## Table: work function and density of states near the Fermi level of films with (001) faces

The table below gives the work function and density of states near the Fermi level of 10 films with (001) faces, all calculated with PBEsol in PySCF 2.15.1. Bear in mind that the structures were relaxed with a different method, PBE, before these runs.

\begin{tabular}{lrrrr}
\hline
crystal & crystal structure & film & work function (eV) & DOS within 0.2 eV of the Fermi level (states/eV per atom) \\
\hline
PdSe2(001) & Pa-3 & 6.3 Å & 5.103 & 0.27 \\
TaWMoSi6(001) & – & 10 Å, Ta at the surface & 4.999 & 0.45 \\
CdAg2(001) & Immm & 13.5 Å & 4.249 & 0.30 \\
W2MoSi6(001) & – & 10 Å, W at the surface & 5.068 & 0.50 \\
Ag(001) & fcc & 6.2 Å & 4.437 & 0.36 \\
NbWMoSi6(001) & – & 10 Å, Nb at the surface & 4.882 & 0.48 \\
HfN(001) & rock salt & 4.5 Å & 2.662 & 0.48 \\
WMo(001) & Imma & 18.0 Å & 4.783 & 0.63 \\
NbC(001) & – & 11 Å, Nb at the surface & 3.951 & 0.36 \\
Sc2TiN3(001) & – & 14 Å, Ti at the surface & 3.204 & 0.31 \\
\hline
\end{tabular}

There is no obvious link between the density of states near the Fermi level and the work function here. If you take the 4 crystals that contain molybdenum, their mean work function comes to 4.933 eV, against 3.934 eV for the remainder.